What follows is a table of mean nearest-neighbour distance and surface energy for 9 films with (11-20) faces, computed with the unnamed code at the r2SCAN+SOC level.

| crystal | crystal structure | film | mean nearest-neighbour distance (Å) | surface energy (J/m²) |
|---|---|---|---|---|
| KYF4(11-20) | R-3m | 8.1 Å | 2.247 | 0.469 |
| Ga4BSb2As3(11-20) | R3m | 8.0 Å | 2.386 | 0.614 |
| AgPtBi2(11-20) | P-3m1 | 8.9 Å | 2.781 | 0.636 |
| BaAgP(11-20) | P6_3/mmc | 11.1 Å | 2.754 | 0.836 |
| BaPdAs(11-20) | P-6m2 | 8.6 Å | 2.734 | 0.850 |
| SrAlGe(11-20) | P-6m2 | 6.4 Å | 2.737 | 0.890 |
| Si6GeC(11-20) | R3m | 7.4 Å | 2.162 | 1.360 |
| MoP(11-20) | WC type | 4.9 Å | 2.397 | 2.343 |
| V6Mo(11-20) | R-3 | 5.6 Å | 2.455 | 3.161 |

Among the crystals listed, the largest mean nearest-neighbour distance belongs to AgPtBi2(11-20) (2.781 Å) and the smallest mean nearest-neighbour distance to Si6GeC(11-20) (2.162 Å). No clear trend connects the surface energy with the mean nearest-neighbour distance here.